The table below summarises the band gap, density, formation energy and volume per atom of 11 crystals that contain lead. All values were obtained from PBEsol calculations performed in Quantum ESPRESSO.

```
crystal               band gap (eV)  density (g/cm³)  formation energy (eV/atom)  volume per atom (Å³)
Ti2SiPb (P-6m2)                0.00            7.145                       -0.21                19.234
CrPb2 (P6_222)                 0.00           10.518                        0.58                24.543
Ti3SnPb2O9 (P4/mmm)            1.27            7.580                       -2.36                11.985
Ba3Al2Pb2 (Immm)               0.00            5.861                       -0.45                35.633
Nb3Pb (Pm-3n)                  0.00           10.829                        0.06                18.629
Y2Cd3Pb3 (P-6m2)               0.00            8.638                       -0.09                27.313
Ca2TiPbO6 (P4/mmm)             1.54            5.523                       -2.33                12.964
Zr2TiSnPb4O12 (I4mm)           2.33            8.288                       -2.24                13.723
SnPb4Te3S2 (R-3m)              0.22            7.834                       -0.40                29.555
CdPbSe2 (P-4m2)                0.66            5.999                       -0.38                33.048
ScNbPb2O6 (Pmm2)               2.32            7.894                       -2.37                13.636
```

A larger band gap is, for the most part, accompanied by a lower formation energy. One exception is Zr2TiSnPb4O12 relative to Ti3SnPb2O9. The band gap is 2.33 eV for Zr2TiSnPb4O12 and 1.27 eV for Ti3SnPb2O9, but the formation energy of Zr2TiSnPb4O12, -2.24 eV/atom, is higher than the -2.36 eV/atom of Ti3SnPb2O9. The mean band gap is 1.86 eV for the 4 crystals that contain oxygen and 0.13 eV for all others.